# Progress table: density and volume per atom of crystals that contain sodium

In this round I calculated density and volume per atom for 15 crystals that contain sodium using UPET 0.3.1 with PET-MAD-S 1.6, and I list the values here. The column of mean atomic mass is derived from the formula of each crystal rather than calculated.

| crystal | density (g/cm³) | volume per atom (Å³) | mean atomic mass (u) |
|---|---|---|---|
| Na4Cd2CS2 (P4/mmm) | 3.5 | 20.481 | 43.66 |
| Na3CuI4 (P-43m) | 3.4 | 38.665 | 80.01 |
| NaAsF6 (Fm-3m) | 2.8 | 15.908 | 26.49 |
| NaMoO3 (R-3c) | 4.9 | 11.406 | 33.39 |
| NaLuSeS (I4_1md) | 5.7 | 22.405 | 77.25 |
| NaIn5S8 (F-43m) | 4.3 | 23.507 | 60.97 |
| Na3ScI6 (Fm-3m) | 3.5 | 41.123 | 87.53 |
| NaLiC2 (Imm2) | 1.5 | 15.299 | 13.49 |
| Ba3NaN (P6_3/mmc) | 3.5 | 42.336 | 89.80 |
| NaBiO2 (C2/c) | 7.1 | 15.458 | 65.99 |
| NaAlBrN (R3m) | 2.5 | 23.432 | 35.97 |
| K2NaCl3 (I4/mmm) | 2.0 | 28.268 | 34.59 |
| Na2HgSnTe2S2 (Fmm2) | 4.4 | 32.400 | 85.58 |
| Na2CdCl4 (Pbam) | 3.0 | 23.534 | 42.88 |
| Na2SrSiS4 (I-42m) | 2.6 | 23.435 | 36.24 |

On the whole, a higher mean atomic mass is mostly found in the crystals whose volume per atom is larger. The trend fails for K2NaCl3 and NaBiO2. K2NaCl3 leads in volume per atom, 28.268 Å³ to 15.458 Å³, and yet its mean atomic mass of 34.59 u is lower than the 65.99 u of NaBiO2.